Computed work function and density of states near the Fermi level of films with (111) faces

GPAW calculations with PBE give the work function and density of states near the Fermi level of the 11 films with (111) faces listed here. Structures were relaxed beforehand with PBEsol.

```
crystal        crystal structure                     film  work function (eV)  DOS within 0.2 eV of the Fermi level (states/eV per atom)
Pt(111)                      fcc                    6.8 Å               5.725                                                        2.1
IrRu2Ge3(111)                  –  14 Å, Ir at the surface               5.579                                                        0.9
Cu3Au(111)            Cu3Au type                   12.9 Å               4.459                                                        0.2
Ag(111)                      fcc                   16.4 Å               4.430                                                        0.3
Ga2Au(111)          antifluorite                    3.5 Å               4.199                                                        0.4
Mo(111)                      bcc                    7.2 Å               4.090                                                        0.9
ScIn3(111)                     –  13 Å, In at the surface               4.030                                                        0.5
AgRu2Ge3(111)                  –  14 Å, Ag at the surface               4.016                                                        0.5
Fe(111)                      bcc                    4.9 Å               3.979                                                        1.5
In(111)                      bcc                    6.4 Å               3.917                                                        0.5
Ta(111)                        –  13 Å, Ta at the surface               3.786                                                        1.3
```

Pt(111) has the highest density of states near the Fermi level (2.1 states/eV per atom), Cu3Au(111) the lowest (0.2 states/eV per atom). Across the table, the density of states near the Fermi level gives little indication of the work function.